Computed band gaps for crystals of space group Cm

We calculated the band gaps of 12 crystals of space group Cm with PBE, running the calculations in GPAW. The table gathers the results. Before these calculations, the crystal structures had been relaxed with a different method, LDA. Note the difference in origin: the mean atomic mass follows from the formula, not from the calculations.

| crystal | mean atomic mass (u) | band gap (eV) |
|---|---|---|
| GaB2AsN2 | 32.38 | 0.206 |
| Al2InN3 | 35.13 | 2.061 |
| Ga3AlN4 | 36.52 | 2.704 |
| YSc3InN5 | 40.86 | 0.750 |
| Si5Sn3 | 62.07 | 0.000 |
| SiGe18Sn | 72.71 | 0.000 |
| Cs2Zn2Sb2SeS5 | 73.28 | 0.868 |
| Ge9Sn | 77.24 | 0.000 |
| Zn4TeSe3 | 78.25 | 1.040 |
| Cs2Cd2Sb2SeS5 | 81.12 | 1.183 |
| Ga5SbTe5Se4 | 94.95 | 0.000 |
| Cs2Hg2Sb2SeS5 | 95.82 | 1.172 |

Going down a group for one element does not always move the band gap one way, as Cs2Zn2Sb2SeS5 0.868 eV, Cs2Cd2Sb2SeS5 1.183 eV, Cs2Hg2Sb2SeS5 1.172 eV shows. If you look for a link between mean atomic mass and band gap here, you will not find a clear one. Splitting the table helps here. Crystals that contain tin, 3 in all, average 0.000 eV in band gap, and the rest average 1.109 eV.